### Table of calculated product of resistivity and mean free path, mean nearest-neighbour distance, formation energy and Drude plasma energy for crystals of space group Pm-3m

For 6 crystals of space group Pm-3m, the product of resistivity and mean free path, mean nearest-neighbour distance, formation energy and Drude plasma energy given in the table were obtained from PBEsol calculations performed with VASP.

\begin{tabular}{lrrrr}
\hline
crystal & resistivity × mean free path (×10⁻¹⁶ Ω m²) & mean nearest-neighbour distance (Å) & formation energy (eV/atom) & Drude plasma energy (eV) \\
\hline
MgAg3C & 17.6 & 2.32 & 0.52 & 5.3 \\
CdNi3P & 14.9 & 2.24 & -0.10 & 3.6 \\
CdNi3N & 14.1 & 2.06 & -0.16 & 3.4 \\
Co3PbN & 11.2 & 2.09 & 0.11 & 3.2 \\
Ti3InC & 16.1 & 2.27 & -0.63 & 2.8 \\
Sc3InB & 17.3 & 2.51 & -0.41 & 2.6 \\
\hline
\end{tabular}

The formation energy ranges from -0.63 eV/atom for Ti3InC to 0.52 eV/atom for MgAg3C. The formation energy and the Drude plasma energy tend to increase together, so that crystals whose formation energy is higher mostly show a higher Drude plasma energy. Not all pairs follow the trend. For Co3PbN, the formation energy is higher than for CdNi3P (0.11 eV/atom against -0.10 eV/atom), while the Drude plasma energy of Co3PbN (3.2 eV) is lower than that of CdNi3P (3.6 eV).